**Crystals of space group P3m1: transverse speed of sound, density, formation energy and Poisson's ratio**

Using UPET at the PET-MAD-S 1.6 level, we have calculated the transverse speed of sound, density, formation energy and Poisson's ratio of 11 crystals of space group P3m1, and the table below sets them side by side.

```json
[
  {"crystal": "Zn8Se3S5", "transverse speed of sound (km/s)": 2.64, "density (g/cm³)": 4.60, "formation energy (eV/atom)": -0.9540, "Poisson's ratio": 0.30},
  {"crystal": "ZnCdSe2", "transverse speed of sound (km/s)": 1.95, "density (g/cm³)": 5.42, "formation energy (eV/atom)": -0.7885, "Poisson's ratio": 0.33},
  {"crystal": "Zn2HgS3", "transverse speed of sound (km/s)": 2.09, "density (g/cm³)": 5.48, "formation energy (eV/atom)": -0.7246, "Poisson's ratio": 0.34},
  {"crystal": "AlGa2As2P", "transverse speed of sound (km/s)": 3.12, "density (g/cm³)": 4.37, "formation energy (eV/atom)": -0.5308, "Poisson's ratio": 0.25},
  {"crystal": "BeCdTeSe", "transverse speed of sound (km/s)": 2.15, "density (g/cm³)": 5.30, "formation energy (eV/atom)": -0.4917, "Poisson's ratio": 0.29},
  {"crystal": "AlGaInAs3", "transverse speed of sound (km/s)": 2.65, "density (g/cm³)": 4.89, "formation energy (eV/atom)": -0.4446, "Poisson's ratio": 0.27},
  {"crystal": "AlIn5P6", "transverse speed of sound (km/s)": 2.72, "density (g/cm³)": 4.39, "formation energy (eV/atom)": -0.4128, "Poisson's ratio": 0.29},
  {"crystal": "HfMoSi", "transverse speed of sound (km/s)": 2.41, "density (g/cm³)": 9.45, "formation energy (eV/atom)": -0.0900, "Poisson's ratio": 0.33},
  {"crystal": "Al2CuAg", "transverse speed of sound (km/s)": 2.50, "density (g/cm³)": 6.19, "formation energy (eV/atom)": 0.0031, "Poisson's ratio": 0.33},
  {"crystal": "In2CS", "transverse speed of sound (km/s)": 2.41, "density (g/cm³)": 5.43, "formation energy (eV/atom)": 0.0867, "Poisson's ratio": 0.31},
  {"crystal": "Si3Sn", "transverse speed of sound (km/s)": 3.37, "density (g/cm³)": 3.58, "formation energy (eV/atom)": 0.1542, "Poisson's ratio": 0.26}
]
```

We can see a general tendency here: where the Poisson's ratio is higher, the density is mostly higher as well. Looking closely, Zn2HgS3 and HfMoSi do not fit the pattern. The Poisson's ratio is 0.34 for Zn2HgS3 and 0.33 for HfMoSi, while the density is 5.48 g/cm³ for Zn2HgS3 and 9.45 g/cm³ for HfMoSi, so the density of Zn2HgS3 is lower. Splitting the table into the 3 crystals that contain zinc and those that do not, we find mean values of the Poisson's ratio of 0.32 and 0.29 respectively.